The table below lists the change in volume per atom, density of states near the Fermi level and distance to the site's neighbours of 11 point defects in crystals that contain silver, all calculated with PBEsol in VASP 6.6.1.

| crystal | crystal structure | defect | change in volume (%) | DOS within 0.4 eV of the Fermi level (states/eV per atom) | mean distance to neighbours (Å) |
|---|---|---|---|---|---|
| SrGaAg2 | R-3m | 12.5% Ca | -1.115 | 0.470 | 3.4618 |
| Li4CuAgBi2 | R3m | 12.5% Sn | -1.589 | 0.090 | 2.9623 |
| Al5Ag | C2/m | Sn-doped, cell of 36 atoms | 1.731 | 0.367 | 2.9411 |
| TiAg | P4/nmm | 25% In | 3.206 | 0.663 | 2.9329 |
| Li3Ag | P6_3/mmc | Mg-doped, cell of 24 atoms | 1.177 | 0.338 | 2.8882 |
| Ag | fcc | 12.5% Pt | -1.837 | 0.260 | 2.8469 |
| In4CuAg | I422 | Ni-doped, cell of 24 atoms | -0.880 | 0.384 | 2.7952 |
| LiAg3 | I4/mmm | 16.7% Ni | -5.969 | 0.370 | 2.7562 |
| Li2AgP | P6_3/mmc | Zn-doped, cell of 24 atoms | -0.837 | 0.102 | 2.6524 |
| SrAg2Si2 | I4/mmm | 10% Cu | -1.323 | 0.305 | 2.4723 |
| AgO | P4_2/mmc | 25% N | -2.177 | 0.414 | 2.0670 |

The highest density of states near the Fermi level in the table belongs to TiAg with 25% In (0.663 states/eV per atom), and the lowest to Li4CuAgBi2 with 12.5% Sn (0.090 states/eV per atom). In this table there is no clear relation between density of states near the Fermi level and change in volume per atom.

Sn-doped Al5Ag and LiAg3 with 16.7% Ni have almost the same density of states near the Fermi level (0.367 states/eV per atom and 0.370 states/eV per atom), yet their values of change in volume per atom differ clearly: 1.731 % against -5.969 %. Of the crystals listed, 4 contain lithium. Their mean density of states near the Fermi level is 0.225 states/eV per atom, whilst the others come to 0.409 states/eV per atom.